### Calculated values of distance to the site's neighbours and change in volume per atom across point defects in crystals that contain aluminium

We compute the distance to the site's neighbours and change in volume per atom of 7 point defects in crystals that contain aluminium with PET-OMat-S, using UPET 0.3.1, and collect the results in the table below.

\begin{tabular}{lrrrr}
\hline
crystal & crystal structure & defect & mean distance to neighbours (Å) & change in volume (\%) \\
\hline
SrAl2 & cubic Laves & 25\% Ba & 3.52 & 2.532 \\
LiAlO2 & P4\_12\_12 & Ga-doped, cell of 32 atoms & 1.86 & 1.004 \\
Al5SbAs4 & R3m & Hg-doped, cell of 40 atoms & 2.67 & 0.942 \\
Nb2Al3Cu & P6\_3/mmc & 25\% Pd & 2.52 & 0.934 \\
Al2O3 & R-3c & Ge-doped, cell of 40 atoms & 1.94 & 0.032 \\
ScAl3 & Cu3Au type & 25\% Ti & 2.86 & -2.432 \\
Al2PN & P3m1 & C-doped, cell of 36 atoms & 1.95 & -3.602 \\
\hline
\end{tabular}

With 2.532 %, SrAl2 with 25% Ba reaches the largest change in volume per atom of the set. C-doped Al2PN marks the other end with -3.602 %. Across the table, the distance to the site's neighbours gives no clear indication of the change in volume per atom. Although the distance to the site's neighbours of Ge-doped Al2O3 (1.94 Å) is close to that of C-doped Al2PN (1.95 Å), their change in volume per atom differs clearly, at 0.032 % and -3.602 %.